The table gives density of states near the Fermi level and work function for 11 films that contain silicon, calculated with optB88-vdW in CP2K. The structures used here had been relaxed with PBEsol.

| crystal | crystal structure | film | DOS within 0.2 eV of the Fermi level (states/eV per atom) | work function (eV) |
|---|---|---|---|---|
| SrHfRu4Si4(010) | C2/m | 4.1 Å | 0.81 | 4.4 |
| TiWSi4(110) | F222 | 8.1 Å | 0.50 | 4.5 |
| W2MoSi6(110) | I4/mmm | 9.1 Å | 0.46 | 4.5 |
| MoSiGe(110) | I4mm | 9.2 Å | 0.54 | 4.5 |
| WMoSi4(100) | C2/m | 3.9 Å | 1.12 | 4.6 |
| ZrTiSi4(010) | Amm2 | 5.4 Å | 0.80 | 4.6 |
| WSi2(001) | I4/mmm | 7.8 Å | 0.58 | 4.7 |
| TiPdSi2(010) | Pmc2_1 | 9.5 Å | 0.54 | 4.8 |
| TiIrSi2(010) | Pmc2_1 | 13.9 Å | 0.64 | 4.9 |
| Pt2SiGe(010) | P2_1/m | 3.6 Å | 0.59 | 5.0 |
| PtSi(100) | Pnma | 5.6 Å | 0.54 | 5.3 |

In these data, density of states near the Fermi level does not follow work function in any clear way. Of all entries, WMoSi4(100) has the highest density of states near the Fermi level (1.12 states/eV per atom) and W2MoSi6(110) the lowest (0.46 states/eV per atom).